# Work function, mean nearest-neighbour distance and surface energy across a set of films with (10-10) faces that contain aluminium

The table summarizes PBEsol results from GPAW 26.7.0 for the work function, mean nearest-neighbour distance and surface energy of 8 films with (10-10) faces that contain aluminium.

```
crystal          crystal structure    film  work function (eV)  mean nearest-neighbour distance (Å)  surface energy (J/m²)
Al(10-10)                      hcp  14.8 Å                 4.3                                 2.83                    1.0
Al3NiCu2(10-10)              P-3m1   3.6 Å                 4.1                                 2.44                    1.7
AlAg(10-10)                   R-3m   5.9 Å                 4.4                                 2.68                    1.0
AlCd(10-10)                   R-3m   3.4 Å                 4.3                                 2.72                    0.8
Ti2NbAl3(10-10)              P-3m1  15.6 Å                 4.1                                 2.66                    2.1
Al2Cu(10-10)             CdI2 type   4.9 Å                 4.4                                 2.43                    1.2
AlP(10-10)               NiAs type  18.6 Å                 5.7                                 2.49                    1.2
AlCo(10-10)                   R-3m   6.2 Å                 4.4                                 2.40                    1.7
```

There is a general trend for the surface energy to be lower where the mean nearest-neighbour distance is larger. Still, there are departures from the trend, such as Ti2NbAl3(10-10) and Al2Cu(10-10). Here Ti2NbAl3(10-10) has the larger mean nearest-neighbour distance, at 2.66 Å against 2.43 Å, while its surface energy is higher, at 2.1 J/m² against 1.2 J/m². At one end of the range sits Ti2NbAl3(10-10), with a surface energy of 2.1 J/m². At the other end is AlCd(10-10), with 0.8 J/m².